The table lists 10 crystals of space group C2/m that contain aluminium with their shear modulus and volume per atom, calculated with SevenNet-0 in SevenNet.

```
crystal	shear modulus (GPa)	volume per atom (Å³)
Zn2Al5	15.54	16.21
Al5NiCu2Rh2	32.47	14.15
AlInCu2Sn2O8	24.84	12.33
Sc2AlCu3O6	50.29	12.10
Al2In2SiO8	61.65	11.33
Al2Ga2SnO8	69.60	11.32
Sc7AlN8	106.07	11.09
AlGa2Cu3O6	53.62	10.97
Al4SnO8	76.61	10.88
Al4GaN5	155.40	8.54
```

The largest volume per atom belongs to Zn2Al5, at 16.21 Å³. The smallest belongs to Al4GaN5, at 8.54 Å³. Comparing any two crystals, the one with the higher shear modulus usually has the smaller volume per atom. The tendency does not hold for Al2Ga2SnO8 and AlGa2Cu3O6. Although Al2Ga2SnO8 has the higher shear modulus, 69.60 GPa compared with 53.62 GPa, its volume per atom of 11.32 Å³ is larger than the 10.97 Å³ of AlGa2Cu3O6. The 3 crystals that contain gallium have a mean volume per atom of 10.28 Å³, the others one of 12.58 Å³.